## Transverse speed of sound, elastic constant C12 and elastic constant C11 of crystals of two elements

I ran MACE-MPA-0 calculations in MACE 0.3.16 for 8 crystals of two elements and collected their transverse speed of sound, elastic constant C12 and elastic constant C11 in the table below. The column with the mean atomic mass comes from the formula alone.

| crystal | transverse speed of sound (km/s) | C12 (GPa) | mean atomic mass (u) | C11 (GPa) |
|---|---|---|---|---|
| Pd3Se2 (R32) | 1.5 | 56.2 | 95.4 | 93.1 |
| PdTe2 (Pa-3) | 1.7 | 40.5 | 120.5 | 90.5 |
| CdO (wurtzite) | 1.7 | 90.0 | 64.2 | 126.6 |
| LaSn3 (Cu3Au type) | 1.7 | 41.8 | 123.8 | 71.3 |
| SnS (rock salt) | 2.1 | 28.1 | 75.4 | 117.5 |
| GeSe (rock salt) | 2.4 | 13.8 | 75.8 | 159.3 |
| PtIr9 (P-6m2) | 2.5 | 275.4 | 192.5 | 650.9 |
| CoCu (P-3m1) | 2.7 | 136.0 | 61.2 | 261.4 |

CoCu has the highest transverse speed of sound in the table, at 2.7 km/s, and Pd3Se2 the lowest transverse speed of sound, at 1.5 km/s. In general, a higher elastic constant C11 goes with a higher transverse speed of sound in this set, with some exceptions. I find that Pd3Se2 and LaSn3 break the tendency. Pd3Se2 has the higher elastic constant C11 (93.1 GPa to 71.3 GPa), while its transverse speed of sound, 1.5 km/s, is lower than that of LaSn3, 1.7 km/s.